The table gives calculated values of the Poisson's ratio, density and estimated Vickers hardness for 7 crystals that contain aluminium. The calculations were done in UPET 0.3.1 with PET-OMAD-S.

| crystal | structure | Poisson's ratio | density (g/cm³) | estimated Vickers hardness (GPa) |
|---|---|---|---|---|
| Al3Ga2Sb4As | Cm | 0.265 | 4.7 | 4 |
| Al5Ga2As6P | Cm | 0.270 | 4.0 | 6 |
| Al3SbAs2 | P3m1 | 0.271 | 3.9 | 5 |
| AlGa2As2P | I-4m2 | 0.272 | 4.4 | 6 |
| AlGa2InSb4 | Pmm2 | 0.278 | 5.3 | 4 |
| Al4GaInAs2P4 | C2 | 0.283 | 3.6 | 6 |
| AlGa2In3Sb6 | P1 | 0.296 | 5.5 | 3 |

As a rough trend, the estimated Vickers hardness is lower for crystals whose density is higher. AlGa2As2P and Al3SbAs2 go against this tendency. AlGa2As2P has the higher density of the two (4.4 g/cm³ against 3.9 g/cm³), but its estimated Vickers hardness (6 GPa) is higher than that of Al3SbAs2 (5 GPa). Of the crystals in the table, AlGa2In3Sb6 has the highest density, at 5.5 g/cm³, and Al4GaInAs2P4 has the lowest density, at 3.6 g/cm³. Taking only the 3 crystals that contain phosphorus, the mean density comes out as 4.0 g/cm³, compared with 4.8 g/cm³ for the remaining ones. Calculations of this kind say nothing about whether all of these crystals can be made, and a few of them are known only on paper.